We calculated density of states near the Fermi level and defect formation energy for 14 point defects in crystals that contain niobium. All values come from PBE calculations carried out in VASP.

\begin{tabular}{lrrrr}
\hline
crystal & crystal structure & defect & DOS within 0.4 eV of the Fermi level (states/eV per atom) & defect formation energy (eV) \\
\hline
ZrNbF6 & Fm-3m & Zr-on-Nb antisite, cell of 32 atoms & 0.77 & -2.950 \\
TaNbN2 & Cm & Ta-on-Nb antisite (site 2 of 2), cell of 24 atoms & 0.08 & 0.046 \\
TaNbC2 & R-3m & C vacancy (next to 6 Nb), cell of 31 atoms & 0.34 & 0.233 \\
HfTaNbC3 & I4mm & C vacancy (next to 1 Hf, 1 Nb and 4 Ta), cell of 29 atoms & 0.31 & 0.457 \\
Zr3NbC4 & R-3m & Nb-on-Zr antisite (site 2 of 2), cell of 32 atoms & 0.26 & 0.470 \\
Ta2Nb2Al10CuAg & I4/mmm & Al-on-Nb antisite, cell of 32 atoms & 0.41 & 1.115 \\
Nb2CO & P-6m2 & B interstitial, cell of 37 atoms & 0.25 & 1.198 \\
Hf5Nb3N8 & P2/m & Nb-on-Hf antisite (site 2 of 3), cell of 32 atoms & 0.29 & 1.312 \\
NbCrN & P4/nmm & Cr-on-Nb antisite, cell of 24 atoms & 0.47 & 1.728 \\
ZrTiNbN3 & Imm2 & Zr vacancy, cell of 29 atoms & 0.38 & 2.336 \\
ZrNbN2 & P-3m1 & Zr vacancy, cell of 31 atoms & 0.34 & 2.905 \\
ZrHf3Nb2N6 & P3m1 & N vacancy (site 1 of 6), cell of 35 atoms & 0.35 & 3.239 \\
ScNbSi2 & Pmc2\_1 & Si interstitial, cell of 33 atoms & 0.39 & 3.719 \\
Ba2ZrNbO6 & Fm-3m & O vacancy, cell of 29 atoms & 0.29 & 6.321 \\
\hline
\end{tabular}

The highest density of states near the Fermi level in the table belongs to the Zr-on-Nb antisite in ZrNbF6 (0.77 states/eV per atom), the lowest to the Ta-on-Nb antisite in TaNbN2 (0.08 states/eV per atom). The density of states near the Fermi level and the defect formation energy vary largely independently of one another across the table. Each defect is treated as neutral, and its energy is taken for atoms exchanged with the pure elements.